**Shear modulus, c-axis Drude plasma energy, elastic constant C33 and elastic constant C13 for a set of crystals of space group P3m1**

We calculated the shear modulus, c-axis Drude plasma energy, elastic constant C33 and elastic constant C13 of 10 crystals of space group P3m1 with PBEsol, using the unnamed plane-wave code. The results are collected in the table.

| crystal | shear modulus (GPa) | c-axis Drude plasma energy (eV) | C33 (GPa) | C13 (GPa) |
|---|---|---|---|---|
| ZrMo2CN2 | 115.13 | 3.233 | 428 | 241.7 |
| AuPd2Sn | 15.27 | 4.899 | 206 | 137.9 |
| Pt2RhIr | 109.56 | 5.191 | 474 | 211.2 |
| Al3CoNiRu | 99.34 | 4.332 | 379 | 106.2 |
| NiAuPdSn | 13.63 | 4.236 | 224 | 95.8 |
| TaMoN | 102.90 | 7.205 | 448 | 256.6 |
| HfMoCO | 127.32 | 0.917 | 559 | 142.6 |
| ZrHfTiN3 | 171.51 | 7.068 | 456 | 189.7 |
| NbWSiC | 97.73 | 4.131 | 455 | 186.7 |
| InAuPdGe | 12.92 | 5.511 | 122 | 111.5 |

Knowing the c-axis Drude plasma energy of a crystal in this table tells little about its elastic constant C13. The c-axis Drude plasma energy hardly differs between TaMoN (7.205 eV) and ZrHfTiN3 (7.068 eV), while the elastic constant C13 does: 256.6 GPa for TaMoN, 189.7 GPa for ZrHfTiN3. If we separate the 3 crystals that contain carbon from the rest, their mean c-axis Drude plasma energy is 2.760 eV, against 5.492 eV for the rest.